Crystals that contain rhenium compared by mean nearest-neighbour distance and density

The table below gives the mean nearest-neighbour distance and density of 8 crystals that contain rhenium, calculated with PBEsol in Quantum ESPRESSO.

| crystal | structure | mean nearest-neighbour distance (Å) | density (g/cm³) |
|---|---|---|---|
| ZnAlRe2Mo2 | Cm | 2.62 | 12.500 |
| ZnAgRe2 | P4/mmm | 2.61 | 15.353 |
| Ba2MgReO6 | Fm-3m | 2.12 | 7.430 |
| LaRe3Si2 | P6/mmm | 2.64 | 12.267 |
| Be4GaRe | F-43m | 2.27 | 8.263 |
| Os7Re | P-6m2 | 2.67 | 22.592 |
| ReGe | P2_13 | 2.45 | 14.786 |
| BeReN2 | P6_3/mmc | 1.98 | 11.354 |

Of all the crystals listed, Os7Re has the largest mean nearest-neighbour distance (2.67 Å) and BeReN2 the smallest (1.98 Å). As a rule, the crystals with a larger mean nearest-neighbour distance also have a higher density, though the rule is not strict. LaRe3Si2 and ZnAgRe2 run against this: LaRe3Si2 has the larger mean nearest-neighbour distance (2.64 Å against 2.61 Å), yet its density is lower (12.267 g/cm³ against 15.353 g/cm³).